### Table of volume per atom and shear modulus for crystals that contain yttrium

Calculations with SevenNet-0+D3(BJ) in SevenNet 0.13.0 gave the volume per atom and shear modulus shown here. The table contains 8 crystals that contain yttrium. The mean atomic mass follows directly from the formula of each crystal.

```
crystal     structure  volume per atom (Å³)  shear modulus (GPa)  mean atomic mass (u)
Li6LaYSb4        P2/m                  21.1                 21.2                  63.0
YIn2Cu3O6        C2/m                  14.4                 21.3                  50.4
Y2TaNbO8           P2                  12.4                 63.2                  48.3
LaYAlGaO6          R3                  11.1                 66.7                  42.1
Y2TaNbO8          P-1                  13.3                 74.3                  48.3
Y3NbO7           Cmcm                  13.2                 74.8                  42.9
La3YZr4O14       R-3m                  14.2                 77.5                  49.8
YSc6N7           Immm                  11.7                105.6                  32.6
```

As a rule, a higher mean atomic mass comes with a lower shear modulus. The trend is clear but not strict. La3YZr4O14 and LaYAlGaO6 form an exception. The mean atomic mass of La3YZr4O14 is 49.8 u, against 42.1 u for LaYAlGaO6. The shear modulus of La3YZr4O14 is 77.5 GPa, which is higher than the 66.7 GPa of LaYAlGaO6. The largest value of the shear modulus is 105.6 GPa, for YSc6N7. The smallest is 21.2 GPa, for Li6LaYSb4. YIn2Cu3O6 and La3YZr4O14 have nearly the same mean atomic mass, at 50.4 u and 49.8 u. Their values of the shear modulus differ clearly, at 21.3 GPa and 77.5 GPa.